**Elastic constant C44 and minimum optical phonon frequency of crystals of space group I4mm that contain nitrogen**

I calculated the elastic constant C44 and minimum optical phonon frequency of 15 crystals of space group I4mm that contain nitrogen with SevenNet-l3i5, using SevenNet, and collected the results in the following table.

| crystal | C44 (GPa) | min. optical phonon at Γ (cm⁻¹) |
|---|---|---|
| Zr2HfCN2 | 119 | 117.2 |
| Zr2HfNb2N5 | 74 | 71.9 |
| ZrHfTiN3 | 100 | 122.1 |
| ZrHfNbN3 | 81 | 102.2 |
| Nb2AlCN2 | 99 | 71.9 |
| Ti2VCN2 | 117 | 152.8 |
| TaNb2CN2 | 68 | 82.2 |
| TiTaNbN3 | 49 | 81.0 |
| HfTi2CN2 | 136 | 138.5 |
| YScInN3 | 93 | 114.6 |
| Zr2NbCN2 | 97 | 119.5 |
| Nb2VCN2 | 69 | 101.8 |
| AlGaInN3 | 76 | 88.9 |
| HfNb2V2N5 | 40 | 62.0 |
| Ti2NbCN2 | 128 | 151.8 |

The highest elastic constant C44 in the table was found for HfTi2CN2, at 136 GPa, while the lowest elastic constant C44 was that of HfNb2V2N5, at 40 GPa. I found that a higher elastic constant C44 usually went together with a higher minimum optical phonon frequency. This did not hold for Nb2AlCN2 and Nb2VCN2. The elastic constant C44 of Nb2AlCN2 was higher, 99 GPa against 69 GPa, yet its minimum optical phonon frequency was lower, 71.9 cm⁻¹ against 101.8 cm⁻¹. Averaged over the 8 crystals that contain carbon, the elastic constant C44 was 104 GPa. For the other crystals it was 73 GPa.